# Band gaps for a set of crystals that contain lithium

The entries in the table are the band gaps of 6 crystals that contain lithium, computed with WC in SIESTA 5.4.2. The crystal structures used here had been relaxed beforehand with PBE. Unlike the other columns, the mean atomic mass needs no calculation. It is fixed by the formula alone.

| crystal | band gap (eV) | mean atomic mass (u) |
|---|---|---|
| Li4Mg2GaAu (R3m) | 0.00 | 42.9 |
| LiLaPbP2 (Pmmm) | 0.00 | 83.0 |
| Li2Nb2PbO7 (I4/mmm) | 1.45 | 43.2 |
| LiHf2BiO6 (P4/mmm) | 1.80 | 66.9 |
| LiNbO3 (C2/m) | 3.55 | 29.6 |
| Na3LiI4 (R-3m) | 3.74 | 72.9 |

For these crystals, the band gap and the mean atomic mass appear to be unrelated.